### Results for crystals of space group I-4m2 that contain sulfur: elastic constant C33 and lattice parameter a

For 16 crystals of space group I-4m2 that contain sulfur, the elastic constant C33 and lattice parameter a were calculated with PBEsol using VASP 6.6.1. The results are tabulated below.

```json
[
  {"crystal": "Be4CdSe3S2", "C33 (GPa)": 130.3, "a (Å)": 3.634},
  {"crystal": "Zn2BeSeS2", "C33 (GPa)": 115.2, "a (Å)": 3.719},
  {"crystal": "Be2Cd3Se4S", "C33 (GPa)": 96.6, "a (Å)": 3.917},
  {"crystal": "Zn3Se2S", "C33 (GPa)": 94.2, "a (Å)": 3.922},
  {"crystal": "Zn5TeSe2S2", "C33 (GPa)": 87.8, "a (Å)": 3.984},
  {"crystal": "ZnCd2S3", "C33 (GPa)": 86.3, "a (Å)": 3.990},
  {"crystal": "Zn2HgSe2S", "C33 (GPa)": 84.3, "a (Å)": 4.016},
  {"crystal": "In2CuAsS2", "C33 (GPa)": 82.6, "a (Å)": 4.077},
  {"crystal": "CdHg2S3", "C33 (GPa)": 71.6, "a (Å)": 4.156},
  {"crystal": "In2CuSbS2", "C33 (GPa)": 68.4, "a (Å)": 4.216},
  {"crystal": "Hg5Se2S3", "C33 (GPa)": 67.6, "a (Å)": 4.243},
  {"crystal": "Cd3Se2S", "C33 (GPa)": 67.1, "a (Å)": 4.248},
  {"crystal": "ZnCd2Te2S", "C33 (GPa)": 64.7, "a (Å)": 4.338},
  {"crystal": "KMnAgS2", "C33 (GPa)": 49.8, "a (Å)": 4.051},
  {"crystal": "KLiMnS2", "C33 (GPa)": 47.5, "a (Å)": 3.998},
  {"crystal": "ZrHfS4", "C33 (GPa)": 46.6, "a (Å)": 5.021}
]
```

- At the top of the range for elastic constant C33 stood Be4CdSe3S2 with 130.3 GPa, and at the bottom stood ZrHfS4 with 46.6 GPa.
- The table showed a tendency for the lattice parameter a to be smaller in crystals whose elastic constant C33 was higher.
- In2CuSbS2 and KLiMnS2 were one exception. Although In2CuSbS2 had the higher elastic constant C33 (68.4 GPa, against 47.5 GPa for KLiMnS2), its lattice parameter a of 4.216 Å was larger than the 3.998 Å of KLiMnS2.
- The mean elastic constant C33 was 114.0 GPa among the 3 crystals that contain beryllium and 70.7 GPa among the rest.